### Table of ionisation energy, surface energy and minimum direct gap for films that contain magnesium

The table below lists the ionisation energy, surface energy and minimum direct gap of 11 films that contain magnesium. I calculated all values with PBE in Quantum ESPRESSO.

| crystal | crystal structure | film | ionisation energy (eV) | surface energy (J/m²) | minimum direct gap (eV) |
|---|---|---|---|---|---|
| SrMg2N2(11-20) | P-3m1 | 7.3 Å | 3.366 | 1.278 | 0.67 |
| MgAl2N2(11-20) | R-3m | 6.1 Å | 3.970 | 1.708 | 0.96 |
| MgHfN2(110) | I-42d | 5.1 Å | 3.858 | 1.722 | 1.16 |
| Mg3ZnO4(010) | C2/m | 7.6 Å | 4.661 | 1.914 | 1.33 |
| MgSiAs2(010) | Pna2_1 | 4.2 Å | 5.532 | 0.474 | 1.40 |
| MgZnO2(10-10) | R-3m | 3.5 Å | 5.480 | 1.381 | 1.44 |
| MgZnTe2(110) | Pmc2_1 | 3.9 Å | 5.617 | 0.209 | 2.45 |
| MgCdSeS(11-20) | R3m | 4.2 Å | 6.236 | 0.326 | 2.59 |
| CaMgH4(100) | P2_1/m | 5.8 Å | 5.698 | 0.713 | 3.24 |
| MgHf2O5(010) | Cmcm | 10.4 Å | 7.099 | 1.635 | 3.60 |
| MgZnF4(100) | P-42_1m | 7.1 Å | 8.888 | 0.526 | 4.61 |

The largest minimum direct gap in the table belongs to MgZnF4(100), at 4.61 eV, and the smallest to SrMg2N2(11-20), at 0.67 eV. Crystals with a larger minimum direct gap mostly have a higher ionisation energy as well. MgHfN2(110) and MgAl2N2(11-20) go against this: with 1.16 eV against 0.96 eV, MgHfN2(110) has the larger minimum direct gap, while its ionisation energy (3.858 eV) is lower than that of MgAl2N2(11-20) (3.970 eV). If I take the 3 crystals that contain nitrogen, their minimum direct gaps average 0.93 eV. For the rest of the table the average is 2.58 eV.